This table gives 15 lithium-doped crystals and their change in volume per atom, maximum gap near the Fermi level and substitution energy. All values come from r2SCAN calculations run in the unnamed code.

| crystal | crystal structure | defect | change in volume (%) | max. gap near the Fermi level (eV) | substitution energy (eV) |
|---|---|---|---|---|---|
| Si3N4 | P6_3/m | Li-doped, cell of 42 atoms | 1.60 | 4.10 | 7.5 |
| GeO2 | P3_121 | Li-doped, cell of 27 atoms | 1.23 | 2.24 | 6.8 |
| AlN | wurtzite | Li-doped, cell of 72 atoms | 0.49 | 4.12 | 6.2 |
| SiC | P3m1 | Li-doped, cell of 70 atoms | 0.69 | 1.17 | 5.5 |
| Mg2Zn3CdO6 | Cm | Li-doped, cell of 36 atoms | -0.91 | 1.77 | 3.5 |
| La2MgMnO6 | R-3 | Li-doped, cell of 40 atoms | -0.72 | 2.71 | 3.4 |
| Mg3Zn2CdO6 | P31m | Li-doped, cell of 36 atoms | -0.94 | 2.19 | 1.2 |
| Zn3Ga2Se6 | R3 | Li-doped, cell of 33 atoms | 0.13 | 1.69 | 0.3 |
| ZnAg2I4 | Pmn2_1 | Li-doped, cell of 28 atoms | -1.00 | 2.66 | -0.2 |
| Pb6Te2Se3S | P3m1 | Li-doped, cell of 36 atoms | -1.94 | 0.91 | -0.3 |
| Na2O | antifluorite | Li-doped, cell of 48 atoms | -1.18 | 2.67 | -0.4 |
| ZnHg2Te3 | C2 | Li-doped, cell of 24 atoms | -3.47 | 0.74 | -0.8 |
| Cu2ZnSnSe4 | I-4 | Li-doped, cell of 32 atoms | 0.65 | 0.34 | -1.9 |
| CuInS2 | I-42d | Li-doped, cell of 32 atoms | 0.76 | 0.51 | -1.9 |
| Ag2SeO4 | Fddd | Li-doped, cell of 28 atoms | -2.49 | 1.01 | -3.2 |

Li-doped AlN has the largest maximum gap near the Fermi level in the table (4.12 eV). The smallest belongs to Li-doped Cu2ZnSnSe4 (0.34 eV). The substitution energy and the maximum gap near the Fermi level tend to rise together. A higher substitution energy usually goes with a larger maximum gap near the Fermi level. Li-doped SiC and Li-doped Na2O are an exception. Li-doped SiC has the higher substitution energy (5.5 eV against -0.4 eV). Yet its maximum gap near the Fermi level is smaller, at 1.17 eV against 2.67 eV. The energies refer to neutral defects, with atoms exchanged with the pure elements.